Calculated Fermi velocity, product of resistivity and mean free path and c-axis Drude plasma energy are given for 17 crystals of space group I4/mmm, using PBEsol as implemented in VASP 6.6.1.

```
crystal  mean Fermi velocity (×10⁵ m/s)  resistivity × mean free path (×10⁻¹⁶ Ω m²)  c-axis Drude plasma energy (eV)
ScCu3                             4.984                                      11.229                            3.831
TiAu2                             2.049                                      24.560                            1.787
HfCd3                             4.523                                      12.079                            4.966
NbW2                              8.385                                       9.202                            6.731
TaPd3                             5.329                                      14.937                            4.032
NbGe3                             4.861                                       7.280                            6.615
Cu3Sn                             9.848                                       9.197                            7.492
Cu2PtRh                           2.544                                       5.904                            4.874
Cu3Pt                             7.241                                       9.455                            6.759
Pt2Rh                             3.701                                       3.405                            8.151
Ta2AgRu                           4.960                                       8.368                            5.574
Si3Sn                            13.443                                       4.246                           12.851
Zr2Cd                             3.600                                      13.086                            4.227
MnAu2                             8.044                                      11.614                            6.198
Pd3Mo                             3.761                                       9.722                            2.945
Cu3Ir                             2.354                                      12.522                            2.512
AuPt2                             3.615                                       6.229                            5.766
```

With 24.560 ×10⁻¹⁶ Ω m², the product of resistivity and mean free path of TiAu2 is the largest in the set. At the other end, Pt2Rh has 3.405 ×10⁻¹⁶ Ω m². Crystals with a larger product of resistivity and mean free path tend to have a lower c-axis Drude plasma energy. For Cu3Pt and Cu2PtRh, the trend is reversed: 9.455 ×10⁻¹⁶ Ω m² against 5.904 ×10⁻¹⁶ Ω m² in product of resistivity and mean free path, but 6.759 eV against 4.874 eV in c-axis Drude plasma energy, so the c-axis Drude plasma energy of Cu3Pt is higher.